### Electron affinity and band gap of sheets that contain tellurium

We ran HSE06+D3(BJ) in VASP on 6 sheets that contain tellurium. What came out is the electron affinity and band gap you see in the table. One thing to know: the crystal structures came from an earlier relaxation with PBE+D3(BJ).

| crystal | form | electron affinity (eV) | band gap (eV) |
|---|---|---|---|
| Bi2Te3 | 3 layers | 4.39 | 0.76 |
| Sb2Te3 | 3 layers | 4.35 | 0.41 |
| BiSb3Te6 | 2 layers | 4.25 | 0.66 |
| Bi3SbTe6 | single layer | 4.24 | 1.34 |
| Sb2Te2Se | single layer | 4.14 | 0.99 |
| InTe | single layer | 3.53 | 2.35 |

- The band gap runs from 0.41 eV for Sb2Te3 up to 2.35 eV for InTe.
- Put the band gap next to the electron affinity. Mostly, when one goes up, the other goes down.
- Here's an exception. The band gap of Bi2Te3, 0.76 eV, is larger than the 0.41 eV of Sb2Te3. Even so, the electron affinity of Bi2Te3 is larger: 4.39 eV, where Sb2Te3 has 4.35 eV.